Band gaps of crystals that contain nitrogen, as calculated

What you see in the table are the band gaps of 9 crystals that contain nitrogen, calculated with HSE06 using VASP 6.6.1. The geometry of each crystal comes from an earlier relaxation with PBEsol. Keep in mind that the mean atomic mass comes from the formula, not from the calculations.

```
crystal               band gap (eV)  mean atomic mass (u)
BN (rock salt)                 2.29                 12.41
LiMgN (half-Heusler)           3.54                 15.08
YScAl2N4 (P2/m)                1.75                 30.48
GaAlN2 (Pmc2_1)                4.38                 31.18
MnN (rock salt)                0.00                 34.47
Ga3InN4 (P3m1)                 1.89                 47.50
GaInN2 (P-4m2)                 1.42                 53.14
ZrRu3N4 (Cmmm)                 0.00                 56.31
Pt2BrN (P-4m2)                 0.00                121.02
```

As a rough pattern, crystals with a larger band gap tend to have a lower mean atomic mass, though not every pair follows it. GaAlN2 and BN go against the trend. GaAlN2 has the larger band gap of the two (4.38 eV versus 2.29 eV), but its mean atomic mass of 31.18 u is higher than the 12.41 u we get for BN. The same thing happens with GaInN2 and MnN. GaInN2 has a larger band gap than MnN (1.42 eV versus 0.00 eV), and still its mean atomic mass is higher, 53.14 u compared with 34.47 u.